# Results for crystals that contain cobalt: density of states near the Fermi level and Fermi velocity

Below are 11 crystals that contain cobalt with their density of states near the Fermi level and Fermi velocity. The values come from calculations with PBEsol, run in the unnamed code. The mean atomic mass comes from the chemical formula, not from the calculations.

```
crystal               mean atomic mass (u)  DOS within 0.2 eV of the Fermi level (states/eV per atom)  mean Fermi velocity (×10⁵ m/s)
CrGaCo2 (Heusler)                     59.9                                                       1.00                           1.318
MnCoRuSi (F-43m)                      60.8                                                       0.53                           1.766
TiCo (P4/nmm)                         53.4                                                       1.13                           2.125
FeCo (R-3m)                           57.4                                                       1.34                           2.658
CoW (CsCl type)                      121.4                                                       1.80                           2.843
AlCoNi2 (R-3m)                        50.8                                                       0.94                           2.961
TiCoN2 (P3m1)                         33.7                                                       0.51                           3.042
AlCoCu2 (R-3m)                        53.3                                                       0.66                           3.610
CoW2 (fluorite)                      142.2                                                       1.42                           3.676
Al2CoRh (C2/m)                        54.0                                                       0.77                           3.685
Al2Co (antifluorite)                  37.6                                                       0.62                           5.674
```

Of these crystals, CoW has the highest density of states near the Fermi level, at 1.80 states/eV per atom. TiCoN2 has the lowest density of states near the Fermi level, at 0.51 states/eV per atom. In general, the higher the mean atomic mass, the higher the density of states near the Fermi level. MnCoRuSi and TiCo go against this. The mean atomic mass of MnCoRuSi is higher, 60.8 u against 53.4 u. Yet its density of states near the Fermi level is lower, 0.53 states/eV per atom against 1.13 states/eV per atom. Crystals that contain aluminium, 4 of them, have a mean density of states near the Fermi level of 0.75 states/eV per atom. The remaining ones have a mean of 1.10 states/eV per atom.